# Crystals of two elements and their calculated formation energy and mean nearest-neighbour distance

This table reports calculated formation energy and mean nearest-neighbour distance for 12 crystals of two elements. The calculations used PBEsol in VASP 6.6.1. The mean atomic mass is not a result of the calculations but follows directly from the chemical formula.

| crystal | structure | formation energy (eV/atom) | mean nearest-neighbour distance (Å) | mean atomic mass (u) |
|---|---|---|---|---|
| LuBi | rock salt | −0.7585 | 3.062 | 191.97 |
| BiSe3 | R3m | 0.0719 | 2.914 | 111.47 |
| Hf4Tl3 | P6/mmm | 0.0898 | 2.854 | 189.59 |
| Ti2Pt | Immm | −0.3118 | 2.716 | 96.94 |
| NiAg | WC type | 0.2848 | 2.674 | 83.28 |
| Nb3Rh | Pm-3n | −0.2848 | 2.628 | 95.41 |
| CoRh | Fd-3m | 0.0840 | 2.588 | 80.92 |
| Pt3Si2 | Cmcm | −0.6975 | 2.480 | 128.28 |
| Zr3S | R-3c | −0.8228 | 2.452 | 76.43 |
| CoRu2 | fluorite | 0.7748 | 2.392 | 87.02 |
| BeS | rock salt | −0.6109 | 2.296 | 20.54 |
| Si7C3 | Imm2 | 0.1363 | 2.032 | 23.26 |

The smallest mean nearest-neighbour distance in the table is that of Si7C3 (2.032 Å), and the largest mean nearest-neighbour distance is that of LuBi (3.062 Å). Crystals with a larger mean nearest-neighbour distance tend to have a higher mean atomic mass. NiAg and Pt3Si2 run counter to this trend. The mean nearest-neighbour distance is 2.674 Å for NiAg and 2.480 Å for Pt3Si2, whereas the mean atomic mass is 83.28 u and 128.28 u, so that the mean atomic mass of NiAg is lower despite its larger mean nearest-neighbour distance.